### Films with (11-20) faces: surface energy and mean nearest-neighbour distance

This update covers 9 films with (11-20) faces, with the surface energy and mean nearest-neighbour distance of each calculated with r2SCAN+SOC in the unnamed code.

| crystal | crystal structure | film | surface energy (J/m²) | mean nearest-neighbour distance (Å) |
|---|---|---|---|---|
| KYF4(11-20) | R-3m | 4.0 Å | 0.4 | 2.22 |
| Ga4BSb2As3(11-20) | R3m | 4.0 Å | 0.5 | 2.34 |
| BaAgP(11-20) | P6_3/mmc | 8.9 Å | 0.8 | 2.72 |
| SrAlGe(11-20) | P-6m2 | 10.7 Å | 0.9 | 2.78 |
| BaPdAs(11-20) | P-6m2 | 6.5 Å | 0.9 | 2.74 |
| Mg2PtSn(11-20) | P6_3/mmc | 11.5 Å | 0.9 | 2.68 |
| Si6GeC(11-20) | R3m | 9.2 Å | 1.4 | 2.17 |
| Zr2S(11-20) | CdI2 type | 7.0 Å | 1.7 | 2.53 |
| V6Mo(11-20) | R-3 | 5.6 Å | 3.2 | 2.45 |

At the top end of the surface energy column is V6Mo(11-20) (3.2 J/m²), and at the bottom end is KYF4(11-20) (0.4 J/m²). Across these crystals, the surface energy does not follow the mean nearest-neighbour distance in any obvious direction.